# Computed minimum optical phonon frequency, density, effective hole mass and maximum zone-centre phonon frequency without LO shift of crystals of space group C2/m that contain oxygen

We calculated the minimum optical phonon frequency, density, effective hole mass and maximum zone-centre phonon frequency without LO shift of 6 crystals of space group C2/m that contain oxygen with PBEsol in VASP. The table reports the results.

| crystal | min. optical phonon at Γ (cm⁻¹) | density (g/cm³) | hole mass (mₑ) | max. phonon at Γ, no LO shift (cm⁻¹) |
|---|---|---|---|---|
| LiAu7O4 | -110.9 | 12.18 | 0.24 | 733 |
| Cs2CuAuO2 | 30.6 | 5.63 | 0.55 | 605 |
| Li2ZnGeO4 | 150.9 | 5.02 | 1.41 | 598 |
| Si3CO8 | -416.2 | 4.06 | 1.44 | 975 |
| LiNbO3 | 64.0 | 4.13 | 1.47 | 750 |
| Ba2Nb2O7 | 58.4 | 4.33 | 2.57 | 883 |

The density is highest for LiAu7O4 (12.18 g/cm³). It is lowest for Si3CO8 (4.06 g/cm³). The effective hole mass mostly falls as the density rises. Compare Ba2Nb2O7 with Si3CO8. The density is 4.33 g/cm³ for Ba2Nb2O7 and 4.06 g/cm³ for Si3CO8. The effective hole mass, however, is 2.57 mₑ for Ba2Nb2O7 and 1.44 mₑ for Si3CO8, so it is larger for Ba2Nb2O7. The table lists imaginary phonon frequencies as negative numbers. Where such a number appears, the structure is not stable in the form considered.